The table below lists the lattice parameter a, Young's modulus, band gap and elastic constant C13 of 18 crystals with the wurtzite structure. All values were calculated with PBE in the unnamed code.

| crystal | a (Å) | Young's modulus (GPa) | band gap (eV) | C13 (GPa) |
|---|---|---|---|---|
| MgTe | 4.6085 | 32.4 | 2.37 | 23.0 |
| CdTe | 4.6750 | 34.7 | 0.62 | 22.4 |
| CdS | 4.1966 | 46.8 | 1.11 | 37.2 |
| InSb | 4.6811 | 47.9 | 0.00 | 18.5 |
| AlSb | 4.3889 | 71.4 | 0.95 | 22.9 |
| GeSn | 4.3820 | 72.5 | 0.00 | 18.2 |
| InP | 4.2067 | 78.8 | 0.50 | 30.8 |
| AlAs | 4.0415 | 97.3 | 1.70 | 31.4 |
| AlP | 3.8878 | 115.2 | 1.96 | 41.0 |
| GaP | 3.8819 | 124.4 | 1.28 | 30.2 |
| SiGe | 3.9433 | 133.7 | 0.39 | 23.6 |
| InN | 3.5805 | 139.3 | 0.00 | 75.9 |
| WC | 3.1239 | 180.2 | 0.00 | 218.2 |
| TaN | 3.1521 | 194.6 | 0.00 | 203.8 |
| WN | 2.9161 | 198.4 | 0.00 | 239.3 |
| GaN | 3.2184 | 260.1 | 1.71 | 80.2 |
| AlN | 3.1303 | 299.3 | 4.03 | 97.3 |
| BN | 2.5546 | 853.2 | 5.23 | 57.9 |

The crystal with the highest Young's modulus is BN (853.2 GPa), and the one with the lowest Young's modulus is MgTe (32.4 GPa). There is a tendency in the table: where the Young's modulus is higher, the lattice parameter a is usually smaller. It is a tendency, not a strict law, so some crystals may not follow it. GaN does not follow this pattern. Its Young's modulus of 260.1 GPa is higher than the 180.2 GPa of WC, yet its lattice parameter a, 3.2184 Å, is larger than that of WC (3.1239 Å). Consider the series BN 853.2 GPa, AlN 299.3 GPa, GaN 260.1 GPa, InN 139.3 GPa. Only one element changes here, each time to the next one down the same group, and the Young's modulus goes down at each step.